Density and density of states near the Fermi level of crystals that contain copper: calculated values

For 8 crystals that contain copper, the density and density of states near the Fermi level were calculated with LDA, using the unnamed plane-wave code. The results are collected in the following table. The mean atomic mass listed in the table followed from the formula alone, not from the calculations.

| crystal | structure | mean atomic mass (u) | density (g/cm³) | DOS within 0.2 eV of the Fermi level (states/eV per atom) |
|---|---|---|---|---|
| SrGdCuO4 | I4mm | 53.2 | 7.47 | 0.3 |
| Cu3Ag3Sn2 | Pmm2 | 94.0 | 10.03 | 0.3 |
| GaCu3 | Cu3Au type | 65.1 | 9.34 | 0.3 |
| Al2Cu | I4/mcm | 39.2 | 4.63 | 0.3 |
| Al6CuIrMo | I4mm | 57.1 | 5.75 | 0.4 |
| NiCuPdSn | Pmmm | 86.8 | 10.65 | 0.4 |
| Ti2VCu3 | P3m1 | 56.2 | 7.35 | 0.9 |
| SrEuCuO4 | I4mm | 52.4 | 7.30 | 1.1 |

In most cases, a crystal with a higher density than another also had a higher mean atomic mass. This did not hold for SrGdCuO4 and Al6CuIrMo. The density of SrGdCuO4 was higher (7.47 g/cm³ against 5.75 g/cm³), while its mean atomic mass was lower (53.2 u against 57.1 u).

The lower density of Al6CuIrMo came from the space its atoms occupied. Its volume per atom of 16.5 Å³ exceeded the 11.8 Å³ of SrGdCuO4 by enough to outweigh the heavier atoms of Al6CuIrMo, as density is the mean atomic mass divided by that volume. The density ranged from 4.63 g/cm³ for Al2Cu to 10.65 g/cm³ for NiCuPdSn.

Such calculations left open whether all these crystals could be made. Some of them had never existed except on paper.